# Crystals with the fcc structure: longitudinal speed of sound, elastic constant C11 and lattice parameter a

The following table gives calculated values for the longitudinal speed of sound, elastic constant C11 and lattice parameter a of 7 crystals with the fcc structure. All values come from MACE-MPA-0 calculations performed in MACE.

| crystal | longitudinal speed of sound (km/s) | C11 (GPa) | a (Å) |
|---|---|---|---|
| Sn | 2.91 | 54 | 4.7900 |
| Hf | 3.36 | 133 | 4.4638 |
| Sc | 5.27 | 65 | 4.6241 |
| Pb | 2.22 | 49 | 5.0007 |
| Ru | 7.13 | 524 | 3.8291 |
| Mg | 5.54 | 46 | 4.5083 |
| Al | 6.60 | 115 | 4.0388 |

As a rule, those crystals whose longitudinal speed of sound is higher have a lattice parameter a that is smaller. An exception is Sc compared with Hf. Its longitudinal speed of sound is higher: 5.27 km/s versus 3.36 km/s. Its lattice parameter a is larger: 4.6241 Å versus 4.4638 Å. Among the crystals in the table, Ru has the highest longitudinal speed of sound, at 7.13 km/s, while Pb has the lowest, at 2.22 km/s.